### Crystals of space group Pmmm: degree of spin polarisation near the Fermi level, maximum atomic spin moment and density of states near the Fermi level

For 13 crystals of space group Pmmm, the table gives degree of spin polarisation near the Fermi level, maximum atomic spin moment and density of states near the Fermi level. The values come from LDA calculations run in GPAW. Mean atomic masses come straight from the formulas, not from the calculations.

```
crystal     mean atomic mass (u)  degree of spin polarisation (%)  max. spin moment of an atom (μB)  DOS within 0.2 eV of the Fermi level (states/eV per atom)
TiMn2AuO4                   52.3                             62.7                             4.113                                                       0.22
FeCoNi4Pt2                  92.5                             62.0                             2.739                                                       1.29
VMn2AuO4                    52.7                             39.4                             4.077                                                       0.53
TaCoNiIr                   122.7                             20.8                             0.297                                                       0.79
MnFeCo3Pd3                  75.9                              2.9                             2.849                                                       1.27
Fe2CoNi                     57.3                             38.1                             1.775                                                       1.57
Mn2NiAuO4                   53.7                             17.9                             3.925                                                       0.50
MnFeNi4Pt2                  92.0                              9.7                             3.086                                                       0.93
NbCoNiIr                   100.7                             20.5                             0.294                                                       0.79
TiCoNiIr                    89.4                              4.1                             0.224                                                       0.93
LiCdCo4Au2                  93.6                             74.4                             1.523                                                       1.19
FeNi4PdPt2                  98.4                             36.0                             2.717                                                       1.21
Mn2CoAuO4                   53.7                             28.5                             3.895                                                       0.41
```

- The largest maximum atomic spin moment in the table belongs to TiMn2AuO4, at 4.113 μB, and the smallest to TiCoNiIr, at 0.224 μB.
- On the whole, mean atomic mass runs against maximum atomic spin moment: where the maximum atomic spin moment is larger, the mean atomic mass tends to be lower.
- FeNi4PdPt2 and TiCoNiIr go against this: FeNi4PdPt2 has the larger maximum atomic spin moment of the two (2.717 μB against 0.224 μB), yet its mean atomic mass is higher, 98.4 u against 89.4 u.
- A mean maximum atomic spin moment of 0.272 μB holds for the 3 crystals that contain iridium, against 3.070 μB for the rest.